Maximum atomic spin moment, density of states near the Fermi level and degree of spin polarisation near the Fermi level for crystals of three elements

The table lists the maximum atomic spin moment, density of states near the Fermi level and degree of spin polarisation near the Fermi level of 11 crystals of three elements, calculated with r2SCAN in VASP. The crystal structures were relaxed beforehand with PBE.

| crystal | max. spin moment of an atom (μB) | DOS within 0.2 eV of the Fermi level (states/eV per atom) | degree of spin polarisation (%) |
|---|---|---|---|
| TiNbO4 (I-4m2) | 0.513 | 0.44 | 80 |
| TiVO4 (Cmmm) | 1.039 | 0.43 | 100 |
| TiWO4 (Imm2) | 1.082 | 0.18 | 62 |
| Co2Pt4Ge3 (Amm2) | 1.387 | 0.34 | 51 |
| FeCoB2 (Amm2) | 1.521 | 0.55 | 30 |
| Fe3CoN (R3m) | 2.571 | 0.83 | 50 |
| InCoO3 (P6_3/mmc) | 2.842 | 0.89 | 43 |
| MnAl2Ag (P4/mmm) | 2.899 | 0.36 | 1 |
| Fe4CoPt3 (I4/mmm) | 3.168 | 0.84 | 65 |
| GdFePt (Imma) | 6.683 | 0.69 | 26 |
| GdB2C2 (P4/mbm) | 6.779 | 0.18 | 3 |

Crystals with a higher degree of spin polarisation near the Fermi level mostly have a smaller maximum atomic spin moment. Compare Fe4CoPt3 and FeCoB2: the degree of spin polarisation near the Fermi level of Fe4CoPt3 is higher (65 % against 30 %), while its maximum atomic spin moment of 3.168 μB is larger than the 1.521 μB of FeCoB2. The same happens for GdFePt compared with MnAl2Ag. With 26 % against 1 %, GdFePt has the higher degree of spin polarisation near the Fermi level of the two, while its maximum atomic spin moment (6.683 μB) is larger than that of MnAl2Ag (2.899 μB). Crystals that contain titanium (3 of them) average 0.878 μB in maximum atomic spin moment, compared with 3.481 μB for the remaining entries. The maximum atomic spin moment is largest for GdB2C2 and smallest for TiNbO4, with values of 6.779 μB and 0.513 μB.